Distance to the site's neighbours and change in volume per atom across oxygen-doped crystals, as calculated

Using PBE as implemented in the unnamed code, we computed the distance to the site's neighbours and change in volume per atom of 15 oxygen-doped crystals, and the table shows them side by side.

```
crystal       crystal structure                     defect  mean distance to neighbours (Å)  change in volume (%)
YSc2N3                     Cmcm  O-doped, cell of 24 atoms                           2.3588                 −0.46
Y2Sc2InN5                  C2/m  O-doped, cell of 30 atoms                           2.4261                 −0.23
Ti5C2N3                    C2/m  O-doped, cell of 30 atoms                           2.2111                 −0.11
WN                     wurtzite  O-doped, cell of 36 atoms                           2.1241                 −0.08
Sc3HfN4                   Pm-3m  O-doped, cell of 32 atoms                           2.3051                 −0.07
Zr4HfTiN6                    Cm  O-doped, cell of 36 atoms                           2.3295                  0.11
Ta3AlC2                P6_3/mmc  O-doped, cell of 48 atoms                           2.2866                  0.13
MgGeN2                      R3m  O-doped, cell of 64 atoms                           1.8546                  0.58
CrN                      I4/mmm  O-doped, cell of 32 atoms                           2.1370                  0.61
ScAlGa2In2N6                 Cm  O-doped, cell of 36 atoms                           2.1693                  0.68
GaIn5N6                    Pmm2  O-doped, cell of 24 atoms                           2.2347                  0.84
Al5GaN6                      Cm  O-doped, cell of 36 atoms                           1.9989                  1.03
Sn3N4                      P31c  O-doped, cell of 28 atoms                           2.1290                  1.35
GaN                 zinc blende  O-doped, cell of 32 atoms                           2.0561                  1.42
HfGe5N8                      Pm  O-doped, cell of 28 atoms                           1.9616                  1.50
```

Sorting the table by change in volume per atom reveals a broad trend: crystals with a larger change in volume per atom mostly have a smaller distance to the site's neighbours. One pair that goes against it is O-doped GaIn5N6 and O-doped WN. Although O-doped GaIn5N6 has the larger change in volume per atom, 0.84 % compared with −0.08 %, its distance to the site's neighbours of 2.2347 Å is larger than the 2.1241 Å of O-doped WN. Across the table, changes in volume per atom run from −0.46 % for O-doped YSc2N3 to 1.50 % for O-doped HfGe5N8. Those that contain scandium, 4 in all, reach a mean change in volume per atom of −0.02 %, while the remaining crystals average 0.67 %.